This table covers 9 sheets that contain selenium. It shows mean nearest-neighbour distance and density of states near the Fermi level. These were computed with PBE, using SIESTA 5.4.2.

| crystal | mean nearest-neighbour distance (Å) | DOS within 0.2 eV of the Fermi level (states/eV per atom) |
|---|---|---|
| Hf3TiTe4Se4 | 2.7203 | 0.21 |
| Ge3Se5S | 2.5645 | 0.22 |
| HfMo2TeSe5 | 2.6132 | 0.24 |
| ZrPbSe2S2 | 2.6374 | 0.25 |
| ReWTeSe3 | 2.5894 | 0.43 |
| NbWSeS3 | 2.4660 | 0.53 |
| Pt2TeSe | 2.5813 | 0.68 |
| Pd2TeSe | 2.5713 | 1.11 |
| Ni2TeSe | 2.4405 | 1.60 |

Mean nearest-neighbour distance and density of states near the Fermi level tend to move in opposite directions. Where the mean nearest-neighbour distance is larger, the density of states near the Fermi level is usually lower. The tendency does not hold for ReWTeSe3 and Ge3Se5S. The mean nearest-neighbour distance is 2.5894 Å for ReWTeSe3 and 2.5645 Å for Ge3Se5S. The density of states near the Fermi level is 0.43 states/eV per atom for ReWTeSe3 and 0.22 states/eV per atom for Ge3Se5S, so higher for ReWTeSe3. The mean nearest-neighbour distance of Ge3Se5S is 2.5645 Å. For Pd2TeSe, it is 2.5713 Å, nearly the same. But the density of states near the Fermi level values are 0.22 states/eV per atom and 1.11 states/eV per atom. The density of states near the Fermi level ranges from 0.21 states/eV per atom for Hf3TiTe4Se4 to 1.60 states/eV per atom for Ni2TeSe.